Calculated density of states near the Fermi level, lattice parameter a and density are given here for 20 crystals of space group P3m1 that contain nitrogen. The method is PBE, and the program is the unnamed code. No calculation enters the mean atomic mass. It is fixed by the composition. Measured volumes are usually a little smaller than those from PBE. Densities from PBE are thus slightly low.

| crystal | DOS within 0.2 eV of the Fermi level (states/eV per atom) | mean atomic mass (u) | a (Å) | density (g/cm³) |
|---|---|---|---|---|
| AlGaAsN | 0.142 | 46 | 3.6161 | 4.5 |
| Ga2PN | 0.083 | 46 | 3.5533 | 4.7 |
| AlGaSbN | 0.242 | 58 | 3.1640 | 5.1 |
| InB3N4 | 0.137 | 25 | 2.7801 | 5.2 |
| In2PN | 0.120 | 69 | 3.8774 | 5.4 |
| GaInAs2N4 | 0.128 | 49 | 3.6461 | 5.7 |
| In3AsN2 | 0.166 | 75 | 3.7744 | 6.2 |
| In4SbN3 | 0.205 | 78 | 3.5141 | 6.3 |
| NbCr2CN2 | 0.365 | 39 | 2.8038 | 7.1 |
| NbMo2CN2 | 0.332 | 54 | 2.9229 | 8.5 |
| NbMoN2 | 0.335 | 54 | 2.9011 | 8.6 |
| Ta2NbVN4 | 0.363 | 70 | 3.1340 | 9.3 |
| TaNbN2 | 0.255 | 75 | 3.1691 | 9.5 |
| HfNbCN | 0.670 | 74 | 3.0862 | 10.4 |
| TiWCN | 0.295 | 64 | 2.9142 | 10.4 |
| HfTaNb2N4 | 0.198 | 75 | 3.0178 | 11.4 |
| NbW2CN2 | 0.325 | 83 | 2.9236 | 13.0 |
| HfTaCN | 0.691 | 96 | 3.0788 | 13.5 |
| TaW2MoN4 | 0.326 | 88 | 2.8693 | 14.0 |
| HfWCN | 0.388 | 97 | 2.9994 | 14.2 |

The table shows a tendency. As the density grows, the density of states near the Fermi level mostly grows as well. The tendency fails for HfTaNb2N4 and NbCr2CN2. The density is 11.4 g/cm³ for HfTaNb2N4 and 7.1 g/cm³ for NbCr2CN2. The density of states near the Fermi level is 0.198 states/eV per atom for HfTaNb2N4 and 0.365 states/eV per atom for NbCr2CN2, so that of HfTaNb2N4 is lower. The series NbCr2CN2 0.365 states/eV per atom, NbMo2CN2 0.332 states/eV per atom, NbW2CN2 0.325 states/eV per atom differs in one element only, taken from one group. Each step down lowers the density of states near the Fermi level.